For 12 crystals of two elements, the mean nearest-neighbour distance and product of resistivity and mean free path given here were computed with PBEsol, using the unnamed code.

```
crystal,structure,mean nearest-neighbour distance (Å),resistivity × mean free path (×10⁻¹⁶ Ω m²)
Ag3Sn,I4/mmm,2.95,11.0
LuAu2,cubic Laves,2.92,9.2
Y2Si,R-3m,2.81,21.3
AuPt3,I4/mmm,2.79,6.4
Ti3Ag,I4/mmm,2.78,9.8
NbIr3,Cu3Au type,2.74,12.2
Ir3Si,Cu3Au type,2.68,8.4
Ti2Pd,P4/nmm,2.65,9.6
AlRu5,P-62m,2.65,8.5
Ti2Ga,P6_3/mmc,2.62,10.1
HfSi2,Fddd,2.62,12.4
Cu2Ru,Immm,2.48,5.8
```

Whatever the product of resistivity and mean free path, the mean nearest-neighbour distance varies without any evident dependence on it in this set. Separating out the 3 crystals that contain silicon gives a mean product of resistivity and mean free path of 14.0 ×10⁻¹⁶ Ω m² for that group and 9.2 ×10⁻¹⁶ Ω m² for the remainder. The product of resistivity and mean free path ranges from 5.8 ×10⁻¹⁶ Ω m² for Cu2Ru to 21.3 ×10⁻¹⁶ Ω m² for Y2Si.